**Computed volume per atom, Young's modulus and bulk modulus of selected crystals that contain carbon**

This entry collects calculated values of the volume per atom, Young's modulus and bulk modulus for 10 crystals that contain carbon. All calculations were carried out in UPET at the PET-MAD-S 1.6 level.

| crystal | volume per atom (Å³) | Young's modulus (GPa) | bulk modulus (GPa) |
|---|---|---|---|
| Si3Ge4SnPbC (Cm) | 21.583 | 95 | 71.78 |
| Si2Sn3C3 (P3m1) | 16.654 | 153 | 115.55 |
| ZrNbRuC (P-6m2) | 14.688 | 195 | 209.86 |
| NbMoSiC (R3m) | 13.489 | 227 | 220.08 |
| TaMoC2 (R3m) | 13.369 | 113 | 225.56 |
| Ta8C5 (R-3m) | 13.099 | 326 | 241.36 |
| Hf2NbC2N (P3m1) | 11.851 | 392 | 239.69 |
| Hf3Nb3CN5 (P2/m) | 11.370 | 289 | 232.18 |
| TaNbCN (Cm) | 11.189 | 397 | 255.54 |
| NbW3C4 (Pm-3m) | 10.562 | 335 | 319.88 |

The Young's modulus ranges from 95 GPa for Si3Ge4SnPbC to 397 GPa for TaNbCN. For most pairs of crystals in the table, the one with the higher Young's modulus also has the higher bulk modulus. One departure from this pattern concerns ZrNbRuC and TaMoC2. The Young's modulus of ZrNbRuC is higher (195 GPa against 113 GPa), while its bulk modulus is lower (209.86 GPa against 225.56 GPa).